The table lists the Poisson's ratio, longitudinal speed of sound and isotopically pure lattice thermal conductivity at 300 K of 11 crystals of space group Pmm2, calculated with PBEsol in the unnamed code.

```
crystal      Poisson's ratio  longitudinal speed of sound (km/s)  lattice thermal conductivity at 300 K, single isotopes (W/(m K))
Ga6Sb5P                 0.25                                 4.2                                                                14
MgZn5Te6                0.31                                 3.7                                                                13
GaIn3Sb4                0.29                                 3.6                                                                 9
GaIn5SbP5               0.30                                 4.6                                                                12
Hg4SeS3                 0.38                                 3.2                                                                 1
MgCdSeS                 0.36                                 4.3                                                                 8
CdHgSeS                 0.38                                 3.4                                                                 2
Ga2In2Bi3As             0.32                                 3.1                                                                 3
MgZn5S6                 0.32                                 5.5                                                                21
In6Sb5P                 0.30                                 3.6                                                                 7
Ga2In2Sb3As             0.28                                 3.9                                                                 9
```

- At the upper end of the range of isotopically pure lattice thermal conductivity at 300 K lies MgZn5S6 with 21 W/(m K). At the lower end lies Hg4SeS3 with 1 W/(m K).
- The longitudinal speed of sound and the isotopically pure lattice thermal conductivity at 300 K largely increase together: the higher the isotopically pure lattice thermal conductivity at 300 K, the higher the longitudinal speed of sound in most cases.
- Against this tendency, the longitudinal speed of sound of MgZn5Te6 (3.7 km/s) is lower than that of MgCdSeS (4.3 km/s), even though the isotopically pure lattice thermal conductivity at 300 K of MgZn5Te6 (13 W/(m K)) is higher than that of MgCdSeS (8 W/(m K)).
- The average isotopically pure lattice thermal conductivity at 300 K differs between the 3 crystals that contain selenium (4 W/(m K)) and the rest of the table (11 W/(m K)).